# Mean nearest-neighbour distance and density of crystals that contain strontium, calculated values

I computed the mean nearest-neighbour distance and density for 9 crystals that contain strontium with HISS, using the unnamed plane-wave code, and collect the results in the following table. I did not calculate the mean atomic mass. It is fixed by the chemical formula alone.

| crystal | structure | mean atomic mass (u) | mean nearest-neighbour distance (Å) | density (g/cm³) |
|---|---|---|---|---|
| BaSr3O4 | Pm-3m | 58.02 | 2.624 | 5.336 |
| SrRu2O6 | P-31m | 42.86 | 1.973 | 5.346 |
| SrCo2O3 | Cmmm | 42.25 | 1.976 | 5.421 |
| Sr2NiCuAs2 | P-6m2 | 74.55 | 2.667 | 5.663 |
| SrCaGe2O6 | P4/mmm | 36.90 | 2.024 | 5.847 |
| BaSrZr2O6 | Imm2 | 50.34 | 2.193 | 5.896 |
| Ba2SrRuO6 | R-3 | 55.93 | 2.107 | 6.091 |
| SrGeO3 | cubic perovskite | 41.65 | 2.043 | 6.435 |
| BaSrPb2O6 | Imm2 | 73.53 | 2.220 | 8.284 |

Among these crystals, the mean nearest-neighbour distance of Sr2NiCuAs2 is largest, at 2.667 Å, while that of SrRu2O6 is smallest, at 1.973 Å. In most cases, the crystal with the higher mean atomic mass also has the larger mean nearest-neighbour distance. One counterexample is SrRu2O6 compared with SrCaGe2O6. Its mean atomic mass is higher (42.86 u versus 36.90 u), while its mean nearest-neighbour distance is smaller (1.973 Å versus 2.024 Å).

Calculations of this kind do not show whether all of these crystals can be made, and some exist only on paper.